We calculated the mean nearest-neighbour distance and density of 11 crystals that contain oxygen with SevenNet-0 in SevenNet. The results are collected in the table below.

\begin{tabular}{lrr}
\hline
crystal & mean nearest-neighbour distance (Å) & density (g/cm³) \\
\hline
Bi2SO2 (I4/mmm) & 2.509 & 8.8 \\
Ag5Pb2O6 (P-31m) & 2.197 & 8.4 \\
Hf5N5O2 (C2/m) & 2.175 & 11.7 \\
Ba2NbBiO6 (Amm2) & 2.156 & 6.4 \\
LaTiNO2 (Pmma) & 2.089 & 6.2 \\
La2ScAlO6 (P4/mbm) & 2.069 & 6.0 \\
GeSnO4 (Pmn2\_1) & 1.960 & 6.3 \\
MoTeO6 (P4/mmm) & 1.912 & 4.7 \\
Mg3CdSiSnO8 (R3m) & 1.906 & 4.8 \\
Mg2AsO5 (Pnnm) & 1.838 & 3.1 \\
MgSi2SnO6 (C2/c) & 1.722 & 3.5 \\
\hline
\end{tabular}

In general, the mean nearest-neighbour distance is larger where the density is higher, although there are exceptions. The tendency does not hold for Hf5N5O2 and Bi2SO2. For Hf5N5O2, the density is 11.7 g/cm³ and the mean nearest-neighbour distance is 2.175 Å. For Bi2SO2, they are 8.8 g/cm³ and 2.509 Å. So Hf5N5O2 has the higher density but the smaller mean nearest-neighbour distance. The density is highest for Hf5N5O2, at 11.7 g/cm³, and lowest for Mg2AsO5, at 3.1 g/cm³.

These calculations say nothing about whether every crystal listed can actually be made. Some are known only from calculations.